## Energy above the bulk and work function for sheets that contain tin

For 7 sheets that contain tin, GPAW 26.7.0 calculations at the r2SCAN+D3(BJ) level give the energy above the bulk and work function shown below.

```
crystal           form  energy above the bulk (J/m²)  work function (eV)
VSn2Se6   single layer                         0.326                5.98
HfSnSe4       2 layers                         0.312                6.15
SnTeS         4 layers                         0.339                5.04
TaSnS4        2 layers                         0.355                5.55
VSnSe4        2 layers                         0.356                5.87
TiSnSe3S  single layer                         0.322                5.99
NbSnS4    single layer                         0.355                5.70
```

Crystals with a larger work function mostly have a lower energy above the bulk. Against this tendency, the work function of VSnSe4 exceeds that of SnTeS (5.87 eV against 5.04 eV), while its energy above the bulk is higher: 0.356 J/m² against 0.339 J/m².